## Crystals that contain sulfur: formation energy and band gap

Calculations with PBEsol in VASP gave the formation energy and band gap listed here. The table holds 6 crystals that contain sulfur. Note on the mass column: it is taken from the formula, not from the calculations.

```
crystal        structure  mean atomic mass (u)  formation energy (eV/atom)  band gap (eV)
VSO                 Cmmm                 33.00                      -1.571           0.00
ScAlSeS2            P2/m                 43.01                      -1.177           0.00
LiInS               C2/m                 51.27                      -0.551           0.00
Rb4CrS4            P-43m                 58.01                      -0.936           0.52
Cu2HgSiTeSeS2         Cm                 78.31                      -0.282           0.29
In2Sb2Te3S3           Cm                 95.21                      -0.236           0.46
```

Band gap and mean atomic mass tend to go together. Where the band gap is larger, the mean atomic mass is usually higher too. The tendency does not hold for Rb4CrS4 and Cu2HgSiTeSeS2. The band gap is 0.52 eV for Rb4CrS4 and 0.29 eV for Cu2HgSiTeSeS2. The mean atomic mass is 58.01 u for Rb4CrS4 and 78.31 u for Cu2HgSiTeSeS2, so lower for Rb4CrS4.